The table lists the density and volume per atom of 14 crystals of space group P4/mmm, calculated with PBE in the unnamed plane-wave code. Mean atomic masses are obtained from the chemical formula, not from the calculations. Because PBE usually yields volumes slightly above the measured ones, the resulting densities are slightly underestimated.

```
crystal,density (g/cm³),volume per atom (Å³),mean atomic mass (u)
LaTaTl3,9.9,31.2,187
BBiTe3,6.6,30.3,121
Sb,6.7,30.1,122
SnSe2,6.0,25.6,92
Si2Sn,4.0,23.9,58
RbP2,3.5,23.5,49
MnSb,6.3,23.3,88
InP,5.5,22.0,73
Ru4Sn,8.5,20.3,105
YBe,4.1,20.0,49
Zn4C,6.0,15.0,55
TaRu5,13.0,14.6,114
LiTlF4,6.3,12.5,48
GaH,4.7,12.5,35
```

The highest density belongs to TaRu5 (13.0 g/cm³). The lowest belongs to RbP2 (3.5 g/cm³). Crystals with a higher density mostly have a higher mean atomic mass as well. LiTlF4 does not follow this tendency: its density is higher than that of Si2Sn (6.3 g/cm³ compared with 4.0 g/cm³), yet its mean atomic mass is lower (48 u compared with 58 u). Despite heavier atoms, Si2Sn is less dense than LiTlF4. The reason is the larger volume per atom in Si2Sn: 23.9 Å³, against 12.5 Å³.